We calculated the density, mean nearest-neighbour distance and effective electron mass of 10 crystals that contain thallium with PBEsol, using Quantum ESPRESSO 7.5. The table collects the results.

| crystal | density (g/cm³) | mean nearest-neighbour distance (Å) | electron mass (mₑ) |
|---|---|---|---|
| RbTlO2 (R-3m) | 8.05 | 2.454 | 0.27 |
| Tl3SbSe3 (R3m) | 7.96 | 2.818 | 0.27 |
| TlBO3 (R-3c) | 7.58 | 1.555 | 0.33 |
| Tl3AsSeS2 (Cm) | 7.51 | 2.596 | 0.27 |
| TaNbTl6Se8 (P-43m) | 7.47 | 2.693 | 1.70 |
| InTlB2O6 (R-3) | 6.60 | 1.547 | 0.44 |
| TlCl (rock salt) | 6.32 | 3.159 | 0.32 |
| NaZn2TlF6 (Pmm2) | 5.88 | 2.145 | 0.62 |
| CaTlBr3 (cubic perovskite) | 4.68 | 3.009 | 0.44 |
| VTlO3 (R-3) | 4.20 | 1.780 | 4.01 |

Crystals with a higher density mostly have a smaller effective electron mass. TaNbTl6Se8 and CaTlBr3 go against this. TaNbTl6Se8 has the higher density, 7.47 g/cm³ to 4.68 g/cm³, while its effective electron mass of 1.70 mₑ is larger than the 0.44 mₑ of CaTlBr3. If we group by whether the crystals contain selenium, the 3 that do average 7.65 g/cm³ in density, and the others 6.19 g/cm³. The density ranges from 4.20 g/cm³ for VTlO3 up to 8.05 g/cm³ for RbTlO2.